### Computed density of states near the Fermi level and work function across films that contain silicon

This page gives calculated density of states near the Fermi level and work function for 10 films that contain silicon. The calculations were done in CP2K at the PBE level. The crystal structures had been relaxed with LDA before these calculations.

```
crystal          crystal structure    film  DOS within 0.2 eV of the Fermi level (states/eV per atom)  work function (eV)
Co2PdSi6(10-11)              P-3m1   9.3 Å                                                        0.4               5.045
PdSi(001)                     Pnma   6.0 Å                                                        0.5               4.553
Ni2SiGe(001)                  P2_1   9.1 Å                                                        0.3               4.626
Ta2Si(101)                  I4/mcm   5.8 Å                                                        0.8               4.019
Si4GeC(010)                   Imm2   3.6 Å                                                        0.4               4.747
TiSi(010)                     Cmmm   8.1 Å                                                        0.8               3.604
TaSiGe(010)                   Fdd2   8.7 Å                                                        0.8               4.541
NiSi2(111)                fluorite  15.5 Å                                                        0.3               4.628
CoSi2(111)                fluorite  15.3 Å                                                        0.4               5.104
Hf2Si(101)                  I4/mcm  10.0 Å                                                        0.6               3.509
```

On the whole, the work function and the density of states near the Fermi level move in opposite directions: a larger work function tends to come with a lower density of states near the Fermi level. Co2PdSi6(10-11) and Ni2SiGe(001) go the other way. Although the work function of Co2PdSi6(10-11) (5.045 eV) is larger than that of Ni2SiGe(001) (4.626 eV), the density of states near the Fermi level of Co2PdSi6(10-11) (0.4 states/eV per atom) is higher than that of Ni2SiGe(001) (0.3 states/eV per atom). The same happens with CoSi2(111) and NiSi2(111). Of the two, CoSi2(111) has the larger work function (5.104 eV vs. 4.628 eV), while its density of states near the Fermi level (0.4 states/eV per atom) is higher than that of NiSi2(111) (0.3 states/eV per atom). The largest work function in the table belongs to CoSi2(111) (5.104 eV), the smallest work function to Hf2Si(101) (3.509 eV). The work function hardly differs between PdSi(001) (4.553 eV) and TaSiGe(010) (4.541 eV). The density of states near the Fermi level does, though: 0.5 states/eV per atom for PdSi(001), 0.8 states/eV per atom for TaSiGe(010).